# Films that contain tantalum: surface energy, density of states near the Fermi level and work function

This entry collects calculated values of the surface energy, density of states near the Fermi level and work function for 13 films that contain tantalum. All calculations were carried out in GPAW 26.7.0 at the PBEsol level.

```
crystal         crystal structure    film  surface energy (J/m²)  DOS within 0.2 eV of the Fermi level (states/eV per atom)  work function (eV)
Ta2NbC3(10-11)              P-62m  10.0 Å                   2.43                                                       0.39               4.805
Ta2GaC(11-20)            P6_3/mmc   4.6 Å                   2.82                                                       0.40               3.897
HfTa4C5(100)                 C2/m   9.1 Å                   3.97                                                       0.43               4.462
TaNbVC3(010)                 Imm2   8.7 Å                   1.62                                                       0.45               3.856
ScTaB2(110)                Pmn2_1   8.4 Å                   2.90                                                       0.52               3.825
TaSiGe(001)                    C2  13.3 Å                   2.25                                                       0.54               4.477
TiTaC2(11-20)                R-3m   6.2 Å                   3.91                                                       0.60               4.124
TaNbAsP(100)                 Imm2   8.4 Å                   2.72                                                       0.61               4.774
Ta3Si4Ge2(001)               C222  13.2 Å                   2.61                                                       0.61               4.273
TaMoC2(11-20)               P-6m2   4.4 Å                   3.38                                                       0.67               4.273
TaW2Mo(010)                  Cmm2  11.3 Å                   3.24                                                       0.68               4.815
TiTaAl6(010)                 C2/m   3.8 Å                   2.07                                                       0.95               4.304
Ta2Be(101)                 I4/mcm   5.6 Å                   3.12                                                       1.15               4.214
```

With 4.815 eV, TaW2Mo(010) shows the largest work function of the set, while ScTaB2(110), with 3.825 eV, shows the smallest. Comparing the work function with the density of states near the Fermi level across the table reveals no evident trend. A similar work function does not imply a similar density of states near the Fermi level: Ta3Si4Ge2(001) and TiTaAl6(010), at 4.273 eV and 4.304 eV, have density of states near the Fermi level values of 0.61 states/eV per atom and 0.95 states/eV per atom.